We calculated the elastic constant C44, bulk modulus and lattice parameter c of 9 crystals with the rutile structure. The calculations used r2SCAN and were run in VASP 6.6.1.

| crystal | C44 (GPa) | bulk modulus (GPa) | c (Å) |
|---|---|---|---|
| IrO2 | 113 | 298 | 3.178 |
| RuO2 | 122 | 284 | 3.112 |
| MgF2 | 59 | 109 | 3.035 |
| MgH2 | 41 | 54 | 2.989 |
| TiO2 | 127 | 235 | 2.961 |
| NbO2 | 97 | 258 | 2.922 |
| VO2 | 131 | 246 | 2.836 |
| WO2 | 158 | 316 | 2.684 |
| SiO2 | 259 | 312 | 2.673 |

At the top of the range in bulk modulus is WO2, with 316 GPa. At the bottom is MgH2, with 54 GPa. As a tendency, the bulk modulus is higher in crystals whose elastic constant C44 is higher. VO2 and IrO2 go against this. VO2 has a higher elastic constant C44 (131 GPa against 113 GPa), yet its bulk modulus is lower (246 GPa against 298 GPa).